I ran PBE calculations in Quantum ESPRESSO for 7 crystals of space group P4_12_12 that contain oxygen, and the table gives their volume per atom, lattice parameter c and density. Mean atomic masses are taken from the formulas and are not calculated results.

```
crystal,volume per atom (Å³),mean atomic mass (u),c (Å),density (g/cm³)
CO2,7.8,14.67,5.6457,3.116
LiAlO2,10.7,16.48,6.2983,2.552
LiGaO2,11.6,27.17,6.4338,3.889
SiO2,15.3,20.03,7.0961,2.177
SeO2,16.1,36.99,7.1550,3.805
GeO2,15.8,34.88,7.2987,3.670
TeO2,15.7,53.20,7.5999,5.611
```

At the top of the lattice parameter c range is TeO2 with 7.5999 Å, and at the bottom is CO2 with 5.6457 Å. The mean atomic mass and the lattice parameter c tend to move together in this set: crystals with a higher mean atomic mass usually have a larger lattice parameter c. An exception to this is LiGaO2. Its mean atomic mass (27.17 u) is higher than that of SiO2 (20.03 u), yet its lattice parameter c (6.4338 Å) is smaller than the 7.0961 Å of SiO2. Along CO2 5.6457 Å, SiO2 7.0961 Å, GeO2 7.2987 Å, where one element moves down its group, the lattice parameter c rises step by step.